## Results for crystals that contain beryllium, Poisson's ratio, Debye temperature and volume per atom

Here are the calculated Poisson's ratio, Debye temperature and volume per atom for 9 crystals that contain beryllium, obtained with PBEsol in VASP.

\begin{tabular}{lrrrr}
\hline
crystal & structure & Poisson's ratio & elastic Debye temperature (K) & volume per atom (Å³) \\
\hline
BeCd3Te4 & P-43m & 0.33 & 187 & 30.78 \\
BeS2 & Cccm & 0.33 & 335 & 20.62 \\
Be2TeS & P-4m2 & 0.22 & 441 & 17.92 \\
Ti2BeRu & P4/mmm & 0.29 & 518 & 13.47 \\
BeCdSeS & R3m & 0.32 & 294 & 20.68 \\
K4BeSb2 & R-3m & 0.33 & 146 & 39.49 \\
ZnBeS2 & Pmc2\_1 & 0.27 & 474 & 16.58 \\
Ti4BeRu3 & Im-3m & 0.28 & 519 & 13.84 \\
Be4Se3O & P-43m & 0.23 & 535 & 13.93 \\
\hline
\end{tabular}

K4BeSb2 has the largest volume per atom in the table (39.49 Å³). The smallest volume per atom belongs to Ti2BeRu (13.47 Å³). There is a tendency for the volume per atom to be smaller in crystals whose Debye temperature is higher. Compare Be4Se3O with Ti2BeRu: Debye temperature 535 K against 518 K, volume per atom 13.93 Å³ against 13.47 Å³. The Debye temperature of Be4Se3O is higher, and still its volume per atom is larger.